Calculations with PET-OMat-S in UPET 0.3.1 give the Debye temperature, formation energy and elastic constant C11 shown here. The set holds 13 crystals of four elements.

| crystal | structure | elastic Debye temperature (K) | formation energy (eV/atom) | C11 (GPa) |
|---|---|---|---|---|
| GaInSbN | R3m | 223.73 | 0.11 | 89 |
| TiNiWMo | F-43m | 324.54 | -0.05 | 245 |
| Zr2Ti2CN3 | R3m | 718.07 | -1.55 | 431 |
| In8SbAs2P5 | R3m | 246.75 | -0.19 | 90 |
| Ca2GaAgSe4 | I-42m | 142.54 | -1.08 | 45 |
| ZrNbSiB | R3m | 469.19 | -0.50 | 245 |
| AlIn2Sb2P | P3m1 | 233.61 | -0.16 | 79 |
| Al4In4Sb5As3 | P3m1 | 231.18 | -0.16 | 76 |
| ScTaFeCo | P4mm | 366.55 | -0.25 | 260 |
| Ca3Ag3BiP2 | P-6 | 266.30 | -0.65 | 93 |
| InBPN | P3m1 | 471.22 | -0.16 | 224 |
| NbAlWC | P-3m1 | 452.73 | -0.27 | 304 |
| NiRhBiAs | P3m1 | 188.94 | -0.13 | 141 |

- At the top of the range is Zr2Ti2CN3, with the highest Debye temperature: 718.07 K. At the bottom is Ca2GaAgSe4, with 142.54 K.
- There is a tendency here. Crystals with a higher elastic constant C11 mostly show a higher Debye temperature too.
- ScTaFeCo goes against this. Its elastic constant C11 is higher than that of InBPN, 260 GPa against 224 GPa. Yet its Debye temperature is lower: 366.55 K against 471.22 K.
- Group the crystals by whether they contain nitrogen. There are 3 that do, with a mean Debye temperature of 471.01 K. The others have a mean of 292.23 K.